I used the unnamed code with PBEsol to calculate the maximum atomic spin moment and density of states near the Fermi level for 15 films that contain cobalt. The table gives the values I obtained.

\begin{tabular}{lrrrr}
\hline
crystal & crystal structure & film & max. spin moment of an atom (μB) & DOS within 0.2 eV of the Fermi level (states/eV per atom) \\
\hline
AlCo2(11-20) & P-3m1 & 4.0 Å & 1.4 & 1.33 \\
CoRu(0001) & – & 9 Å, Co at the surface & 1.6 & 1.33 \\
Co2Si(100) & Pnma & 7.2 Å & 1.4 & 1.14 \\
CoCu3(001) & Cmcm & 3.5 Å & 1.6 & 1.11 \\
ThCo2Sn2(100) & P4/nmm & 6.6 Å & 0.6 & 1.09 \\
AlCoAgIr(110) & – & 8 Å, Ag at the surface & 1.5 & 1.00 \\
FeCo2(11-20) & P-6m2 & 6.1 Å & 2.8 & 0.97 \\
CoCuAg2(010) & C2/m & 5.4 Å & 1.8 & 0.96 \\
CoCu(001) & P2/m & 12.1 Å & 1.7 & 0.90 \\
CoCu2(110) & I4/mmm & 6.9 Å & 1.8 & 0.88 \\
Ba2CoPdAs2(11-20) & – & 9 Å, Co at the surface & 1.6 & 0.88 \\
Fe2Co3Ge(10-10) & P-3m1 & 6.9 Å & 3.0 & 0.70 \\
FeCoB2(100) & I-4m2 & 4.4 Å & 1.9 & 0.70 \\
CoCu2Ag(11-20) & P-6m2 & 3.9 Å & 1.8 & 0.61 \\
Ba2CoAg2Se2O2(100) & I4/mmm & 6.0 Å & 2.2 & 0.34 \\
\hline
\end{tabular}

The density of states near the Fermi level and the maximum atomic spin moment mostly move in opposite directions: when the density of states near the Fermi level is higher, the maximum atomic spin moment is usually smaller. For FeCo2(11-20) and CoCu2Ag(11-20), the relation is reversed. The density of states near the Fermi level of FeCo2(11-20) is higher (0.97 states/eV per atom against 0.61 states/eV per atom), but its maximum atomic spin moment is larger (2.8 μB against 1.8 μB). If I only take the 3 crystals that contain iron, the mean maximum atomic spin moment is 2.6 μB. The other crystals give a mean of 1.6 μB.